### Screening results: lattice parameter b, formation energy and lattice parameter c for crystals of space group Cmm2 that contain nitrogen

The table below lists the lattice parameter b, formation energy and lattice parameter c of 8 crystals of space group Cmm2 that contain nitrogen, all calculated with PET-MAD-S 1.6+D3(BJ) in UPET 0.3.1.

```
crystal	b (Å)	formation energy (eV/atom)	c (Å)
Y3In5N8	9.55	-0.8009	6.60
Y3Sc5N8	9.29	-2.1625	6.56
Sc5In3N8	9.09	-1.4371	6.40
Y3Al5N8	9.00	-1.4977	6.21
Sc5Al2InN8	8.88	-1.7432	6.20
Sc5Al3N8	8.71	-1.9458	6.09
InB7N8	12.85	-0.8739	4.56
AlB7N8	13.36	-1.2449	4.47
```

The formation energy and the lattice parameter b follow each other fairly well. A higher formation energy usually means a larger lattice parameter b. Compare Y3In5N8 with AlB7N8: the formation energy is higher for Y3In5N8 (-0.8009 eV/atom against -1.2449 eV/atom), while the lattice parameter b is smaller (9.55 Å against 13.36 Å). Splitting the table helps here: crystals that contain scandium (4 of them) average -1.8222 eV/atom in formation energy, the remaining ones -1.1043 eV/atom.